For 7 crystals of space group P4/mmm that contain silicon, the elastic constant C11 and elastic constant C12 were calculated with PET-OMat-S in UPET 0.3.1. The results follow. Unlike the other columns, the mean atomic mass requires no calculation, only the formula.

| crystal | C11 (GPa) | mean atomic mass (u) | C12 (GPa) |
|---|---|---|---|
| Mn2CdSi | 199 | 62.59 | 68 |
| Pd2SiGe | 174 | 78.39 | 115 |
| Mn2FeSiC | 432 | 41.16 | 127 |
| AlFe5Si4 | 414 | 41.85 | 133 |
| HfSiN2 | 337 | 58.65 | 135 |
| Ta3Si5 | 80 | 85.41 | 255 |
| PtW2Si5 | 104 | 87.90 | 268 |

Where the elastic constant C11 is higher, the mean atomic mass is mostly lower. Compare PtW2Si5 and Ta3Si5. The elastic constant C11 is higher for PtW2Si5 (104 GPa) than for Ta3Si5 (80 GPa), while the mean atomic mass is higher for PtW2Si5 (87.90 u) than for Ta3Si5 (85.41 u). The elastic constant C11 ranges from 80 GPa for Ta3Si5 to 432 GPa for Mn2FeSiC.